The table below collects the band gaps for 11 crystals that contain mercury, computed with r2SCAN in VASP 6.6.1. Just so it's clear where the structures come from, they had been relaxed with PBEsol beforehand, not with the method used for these values. As for the mean atomic mass, that's read straight off the formula rather than computed.

```
crystal,structure,mean atomic mass (u),band gap (eV)
MgHgS2,R3m,72.25,1.15
MgZn2HgO4,Pm,52.46,0.35
AlHg3,I4/mmm,157.19,0.00
Zn3Hg2SeS4,R3m,80.45,0.17
InHgO2,R-3m,86.85,0.00
HgP2,P6_3/mmc,87.51,0.33
In2HgS4,spinel,79.78,1.02
HgSe,zinc blende,139.78,0.00
CdHg3,I4/mmm,178.54,0.00
CdHgTeSe,R3m,129.89,0.00
Cs2HgCl4,P2_1,86.89,3.41
```

Similar mean atomic mass doesn't mean similar band gap, as InHgO2 (86.85 u) and Cs2HgCl4 (86.89 u) show with a band gap of 0.00 eV and 3.41 eV respectively. On the whole, mean atomic mass and band gap pull in opposite directions, in the sense that crystals whose mean atomic mass is higher mostly have a smaller band gap. One exception is Cs2HgCl4 against MgZn2HgO4: Cs2HgCl4 has the higher mean atomic mass (86.89 u against 52.46 u), yet its band gap is larger, 3.41 eV against 0.35 eV.